In this section we compare 11 crystals of three elements. With LDA in SIESTA, we calculate their effective electron mass and band gap, which the table lists. The crystal structures come from an earlier relaxation with PBEsol. Unlike the other columns, the mean atomic mass is not a calculated result but follows from the formula.

```
crystal   structure  electron mass (mₑ)  band gap (eV)  mean atomic mass (u)
Cs6I4O         R-3c                0.30            2.1                120.10
Al2CdS4      spinel                0.35            2.5                 42.09
CaMgS2        Fd-3m                0.42            2.5                 32.13
In2CdS4         I-4                0.18            1.5                 67.18
Zr3HfS8       I-42m                0.19            0.7                 59.05
ZnPbSe2        P3m1                0.35            0.5                107.63
ScAl5N6        P3m1                0.96            3.0                 21.99
Al3GaO6          R3                0.40            4.8                 24.67
Al2HgTe4        I-4                0.14            1.3                109.28
ZrHf3O8        Amm2                0.82            4.3                 62.89
HfSnO3         P4mm                0.33            1.3                 69.04
```

Crystals with a larger band gap tend to have a larger effective electron mass as well. Compared with ZnPbSe2, In2CdS4 goes against the trend. It has a larger band gap, 1.5 eV instead of 0.5 eV, and still its effective electron mass of 0.18 mₑ is smaller than the 0.35 mₑ of ZnPbSe2. Likewise, Al3GaO6 does not follow the tendency when we compare it with ScAl5N6. Its band gap is larger, 4.8 eV against 3.0 eV, but its effective electron mass is smaller, 0.40 mₑ against 0.96 mₑ.